Here are 9 copper vacancies in crystals that contain oxygen with their defect formation energy, maximum atomic spin moment, outward shift of the neighbours and maximum shift of a host atom. The values come from PBEsol calculations run in the unnamed plane-wave code.

```
crystal     crystal structure                                                                   defect  defect formation energy (eV)  max. spin moment of an atom (μB)  mean outward shift of neighbours (Å)  max. shift of a host atom (Å)
In2CuO4                spinel                                             Cu vacancy, cell of 27 atoms                          2.99                               0.8                                  0.16                           0.17
Na2Cu2TeO6               C2/m                                             Cu vacancy, cell of 32 atoms                          1.53                               0.5                                  0.25                           0.38
AlGaCu2O4                C2/m  Cu vacancy, +2.4% biaxial strain in the (10-10) plane, cell of 31 atoms                          1.18                               0.2                                  0.10                           0.11
Ga3InCu4O8               P2/m                               Cu vacancy (site 1 of 2), cell of 31 atoms                          1.14                               0.1                                  0.06                           0.09
AlIn2Cu3O6               C2/m                               Cu vacancy (4-fold site), cell of 35 atoms                          1.14                               0.1                                  0.05                           0.11
GaInCu2O4                C2/m                                             Cu vacancy, cell of 31 atoms                          1.03                               0.1                                  0.02                           0.11
Mn2FeCuO6                  R3                                             Cu vacancy, cell of 39 atoms                          0.37                               3.4                                  0.05                           0.13
Ti2FeCuO6                  R3                                             Cu vacancy, cell of 39 atoms                          0.34                               3.6                                  0.10                           0.10
Ti2AlCuO6                  R3                                             Cu vacancy, cell of 39 atoms                         −0.26                               0.3                                  0.07                           0.08
```

Going up in maximum shift of a host atom, the defect formation energy mostly goes up as well: a larger maximum shift of a host atom tends to come with a higher defect formation energy. The Cu vacancy in Mn2FeCuO6 and the Cu vacancy in Ga3InCu4O8 go against it. The maximum shift of a host atom of the Cu vacancy in Mn2FeCuO6 is larger than that of the Cu vacancy in Ga3InCu4O8 (0.13 Å and 0.09 Å), but the defect formation energy of the Cu vacancy in Mn2FeCuO6 is lower: 0.37 eV compared with 1.14 eV. At the top end for maximum shift of a host atom is the Cu vacancy in Na2Cu2TeO6 with 0.38 Å. At the bottom is the Cu vacancy in Ti2AlCuO6 with 0.08 Å.

All defects here are neutral. Their energies assume atoms are exchanged with the pure elements.